**Lattice parameter b, density and lattice parameter c of crystals of space group Pmmm that contain germanium**

The values in the following table are the lattice parameter b, density and lattice parameter c of 7 crystals of space group Pmmm that contain germanium. I obtained them from AM05 calculations carried out in SIESTA.

| crystal | b (Å) | density (g/cm³) | c (Å) |
|---|---|---|---|
| TiGeO4 | 6.4291 | 5.069 | 6.436 |
| ZrHfSiGeO8 | 6.5134 | 6.327 | 6.631 |
| HfGe3F10 | 6.3556 | 5.862 | 7.191 |
| NbV2WGe8 | 6.5899 | 8.890 | 8.266 |
| NbWMo2Ge8 | 6.6410 | 9.555 | 8.287 |
| Ta2NbWGe8 | 6.6971 | 10.760 | 8.399 |
| Hf2NbWGe8 | 6.7408 | 10.249 | 8.699 |

On the whole, the density is higher where the lattice parameter b is larger. The density of TiGeO4 is lower than that of HfGe3F10 (5.069 g/cm³ against 5.862 g/cm³), even though TiGeO4 has the larger lattice parameter b (6.4291 Å against 6.3556 Å). Of the crystals listed, Ta2NbWGe8 has the highest density, 10.760 g/cm³, and TiGeO4 the lowest, 5.069 g/cm³. Among the crystals that contain niobium, 4 in all, the density averages 9.864 g/cm³. The remaining crystals average 5.753 g/cm³.